# Density, formation energy and volume per atom of crystals of space group I-4

For 16 crystals of space group I-4, the density, formation energy and volume per atom were calculated with HSE06, using VASP 6.6.1. The results are gathered in the table below.

\begin{tabular}{lrrr}
\hline
crystal & density (g/cm³) & formation energy (eV/atom) & volume per atom (Å³) \\
\hline
MgHgPb2As4 & 6.611 & -0.0836 & 29.48 \\
MgHgGe2As4 & 5.576 & -0.2003 & 24.94 \\
CaMgPb2P4 & 4.400 & -0.2082 & 28.43 \\
MgHgSn2As4 & 5.660 & -0.2425 & 27.95 \\
CdCuAgSiTe4 & 5.703 & -0.2917 & 29.93 \\
GaAuHg2Te4 & 7.484 & -0.2948 & 32.68 \\
AlAu2BSe4 & 7.240 & -0.2979 & 21.43 \\
CdCu2SnSe4 & 5.622 & -0.4983 & 24.89 \\
LiGaHg2Te4 & 6.347 & -0.5103 & 32.32 \\
BeCu2GeSe4 & 5.339 & -0.5161 & 20.40 \\
MgCu2GeSe4 & 4.899 & -0.6253 & 22.87 \\
ZnBeGaCuS4 & 3.906 & -0.8782 & 17.85 \\
MgZnGaAgS4 & 3.825 & -0.9350 & 21.46 \\
CaMgInAgSe4 & 4.253 & -1.1091 & 29.43 \\
GeCO4 & 3.700 & -1.3782 & 11.12 \\
TiSiO4 & 1.907 & -3.0868 & 20.31 \\
\hline
\end{tabular}

There is a tendency in the table for the volume per atom to be larger where the density is higher. We should not read too much into this tendency. For AlAu2BSe4 the density is 7.240 g/cm³ and for CaMgInAgSe4 it is 4.253 g/cm³, so AlAu2BSe4 has the higher density. Its volume per atom, however, is smaller, at 21.43 Å³ against 29.43 Å³.

The density of a crystal follows directly from two quantities: the mean atomic mass, in u, and the volume per atom, in Å³. Their ratio, multiplied by 1.6605, is the density in g/cm³. The series MgHgGe2As4 24.94 Å³, MgHgSn2As4 27.95 Å³, MgHgPb2As4 29.48 Å³ differs in a single element, taken further down the same group each time. Along it the volume per atom grows at every step.

The calculations describe each crystal as if it existed, but they do not show that it can be made, and some of these crystals exist only on paper.